Surface energy and mean nearest-neighbour distance across a set of films with (111) faces

For 16 films with (111) faces, we collect here the surface energy and mean nearest-neighbour distance as calculated with PET-MAD-S 1.6 using UPET.

| crystal | crystal structure | film | surface energy (J/m²) | mean nearest-neighbour distance (Å) |
|---|---|---|---|---|
| BaCl2(111) | fluorite | 8.5 Å | 0.2 | 3.1471 |
| Au(111) | fcc | 9.5 Å | 0.8 | 2.9280 |
| Ag(111) | fcc | 21.5 Å | 0.9 | 2.9048 |
| Al(111) | fcc | 9.3 Å | 1.0 | 2.8244 |
| Cs2TeCl6(111) | Fm-3m | 18.7 Å | 0.1 | 2.8083 |
| W(111) | Pm-3n | 5.5 Å | 3.9 | 2.6166 |
| Ru(111) | fcc | 6.6 Å | 2.4 | 2.6105 |
| Cu3Pt(111) | Cu3Au type | 10.6 Å | 1.7 | 2.5787 |
| Li2Se(111) | antifluorite | 10.3 Å | 0.3 | 2.5634 |
| TiZn3(111) | Cu3Au type | 4.5 Å | 1.5 | 2.5576 |
| Cu(111) | fcc | 8.3 Å | 1.6 | 2.5038 |
| SrF2(111) | fluorite | 16.6 Å | 0.5 | 2.4923 |
| CaF2(111) | fluorite | 18.8 Å | 0.5 | 2.3473 |
| NiSi2(111) | fluorite | 12.4 Å | 1.3 | 2.3106 |
| CoSi2(111) | fluorite | 9.2 Å | 1.5 | 2.2828 |
| Ag2O(111) | Pn-3m | 5.4 Å | 0.7 | 2.0626 |

Within this table, the mean nearest-neighbour distance and the surface energy show no clear relation to each other.